## Table of distance to the site's neighbours and change in volume per atom for point defects in crystals that contain sulfur

For 10 point defects in crystals that contain sulfur the calculated distance to the site's neighbours and change in volume per atom are given below. The calculations used r2SCAN and were run in VASP 6.6.1.

\begin{tabular}{lrrrr}
\hline
crystal & crystal structure & defect & mean distance to neighbours (Å) & change in volume (\%) \\
\hline
PbS & rock salt & Se-doped, cell of 32 atoms & 3.0388 & 0.7 \\
Zn2BeS3 & P3m1 & 25\% In & 2.6585 & 6.7 \\
SnS2 & Fd-3m & Ti-doped, cell of 24 atoms & 2.4745 & -1.7 \\
Zn2SeS & P3m1 & In-doped, cell of 36 atoms & 2.6581 & 2.4 \\
NiS & NiAs type & 16.7\% Cu & 2.4773 & 2.1 \\
Sr2MgSO6 & Fm-3m & Li-doped, cell of 40 atoms & 2.1203 & 0.4 \\
Mg3Zn5S8 & Pm & Cd-doped, cell of 32 atoms & 2.5154 & 1.7 \\
Zn4Cd2Te3S3 & Cm & Hg-doped, cell of 36 atoms & 2.6724 & 0.1 \\
ZnHgS2 & P6\_3mc & Au-doped, cell of 32 atoms & 2.4571 & -1.1 \\
Hg3Te2S & P3m1 & V-doped, cell of 24 atoms & 2.6958 & -1.2 \\
\hline
\end{tabular}

Distance to the site's neighbours and change in volume per atom do not appear to be connected in any clear way here. Zn2BeS3 with 25% In has the largest change in volume per atom here, at 6.7 %, and Ti-doped SnS2 the smallest, at -1.7 %. Zn2BeS3 with 25% In and Hg-doped Zn4Cd2Te3S3 have nearly the same distance to the site's neighbours (2.6585 Å and 2.6724 Å), but their changes in volume per atom differ clearly, 6.7 % against 0.1 %.